**Lattice parameter b and lattice parameter c for crystals of space group Pm that contain selenium, as calculated**

Here we collect 7 crystals of space group Pm that contain selenium together with their lattice parameter b and lattice parameter c. Every value was calculated with rVV10, using Quantum ESPRESSO.

```
crystal        b (Å)    c (Å)
SnPb3Te2Se2   4.5145  12.7510
Cd3SnTe2Se2   4.2764  12.0943
GeSnTeSe      4.2344  11.7999
Ge3SnTe2Se2   4.1847  11.8020
Ge2SnPbSe4    4.1392  11.6415
Ge2Sn2TeSe2S  4.0989  11.3764
GeSnSeS       3.9898  11.2545
```

If we compare two crystals, the one with the larger lattice parameter c will in most cases also have the larger lattice parameter b. One exception: Ge3SnTe2Se2 has a larger lattice parameter c than GeSnTeSe (11.8020 Å against 11.7999 Å), while its lattice parameter b is smaller (4.1847 Å against 4.2344 Å). The lattice parameter c ranges from 11.2545 Å for GeSnSeS up to 12.7510 Å for SnPb3Te2Se2.